The density of states near the Fermi level and work function of 10 sheets that contain sulfur have been calculated with rev-vdW-DF2, using CP2K 2026.2. The results are collected in the following table. Before the values were calculated, the structures were relaxed with PBE+D3(BJ).

```
crystal            form  DOS within 0.2 eV of the Fermi level (states/eV per atom)  work function (eV)
NbS2           4 layers                                                        0.9                 6.3
TaS2       single layer                                                        0.8                 6.1
TaMoS4     single layer                                                        0.5                 6.2
NbW2S6     single layer                                                        0.4                 6.0
NbWMoS6    single layer                                                        0.3                 5.9
NbWMo2S8   single layer                                                        0.3                 5.9
WS2            2 layers                                                        0.3                 5.8
Hf2Te2SeS  single layer                                                        0.2                 5.0
TaNbPdS6       2 layers                                                        0.2                 5.7
HfTaSn2S8      2 layers                                                        0.1                 6.1
```

Crystals with a higher density of states near the Fermi level tend to have a larger work function as well. Against the trend, a higher density of states near the Fermi level is found for WS2 than for HfTaSn2S8 (0.3 states/eV per atom and 0.1 states/eV per atom), whereas the work function of WS2 is smaller: 5.8 eV, compared with 6.1 eV. Of all entries, NbS2 has the highest density of states near the Fermi level, at 0.9 states/eV per atom, while HfTaSn2S8 has the lowest, at 0.1 states/eV per atom.